Here are calculated values for 13 crystals of space group P4/mmm, covering minimum optical phonon frequency and volume per atom, obtained with SevenNet-l3i5 using SevenNet 0.13.0.

| crystal | min. optical phonon at Γ (cm⁻¹) | volume per atom (Å³) |
|---|---|---|
| TiAl | 260 | 16.222 |
| Na2ZnPt | 102 | 19.921 |
| Ba2SrNb3O9 | 54 | 14.126 |
| K2CdPbCl6 | -50 | 33.143 |
| Mg3ZnSe4 | -72 | 20.565 |
| SrTi2SnO6 | -178 | 12.326 |
| TiSn3O6 | -220 | 13.098 |
| Gd2TiAlO6 | -224 | 11.176 |
| LuAl2BiO6 | -260 | 10.418 |
| HfGe2SnO6 | -274 | 13.403 |
| TiGe2SnO6 | -292 | 12.383 |
| ZrGe2SnO6 | -294 | 13.587 |
| Sc2AlRuO6 | -308 | 10.624 |

Looking at the minimum optical phonon frequency, the extremes are TiAl at 260 cm⁻¹ and Sc2AlRuO6 at -308 cm⁻¹. As a rough rule in this table, the minimum optical phonon frequency is higher for crystals whose volume per atom is larger, although not every pair follows it. The trend breaks for ZrGe2SnO6 relative to SrTi2SnO6, where a larger volume per atom (13.587 Å³ rather than 12.326 Å³) comes with a minimum optical phonon frequency that is lower, namely -294 cm⁻¹ rather than -178 cm⁻¹. Splitting the table, the 9 crystals that contain oxygen come to a mean minimum optical phonon frequency of -222 cm⁻¹, and the others to 60 cm⁻¹.

Keep in mind that a negative value in this phonon table is really an imaginary frequency. An imaginary frequency indicates that the structure is unstable in this form.